Crystals of space group Cmcm and their calculated longitudinal speed of sound and volume per atom

Calculated values of the longitudinal speed of sound and volume per atom for 9 crystals of space group Cmcm are summarized below. The calculations used PET-OMAD-S as implemented in UPET 0.3.1.

```
crystal,longitudinal speed of sound (km/s),volume per atom (Å³)
RbAg2I3,1.96,37.328
BaGe2Sn,3.12,26.705
Pb3SeS2,3.25,26.637
CaGe,4.91,23.983
NaAgS,3.24,20.559
Zr2HfAlN,5.40,16.852
WO3,6.09,13.954
MgSO4,6.81,11.120
Li2CrO4,5.48,10.632
```

The highest longitudinal speed of sound in the table belongs to MgSO4 (6.81 km/s), and the lowest to RbAg2I3 (1.96 km/s). As a rule, though not without exceptions, the crystals with the larger volumes per atom show the lower longitudinal speeds of sound. Pb3SeS2 runs against this trend. Its volume per atom is larger than that of NaAgS (26.637 Å³ against 20.559 Å³), yet its longitudinal speed of sound is higher (3.25 km/s against 3.24 km/s). A mean longitudinal speed of sound of 6.13 km/s is found for the 3 crystals that contain oxygen, compared with 3.65 km/s for the rest.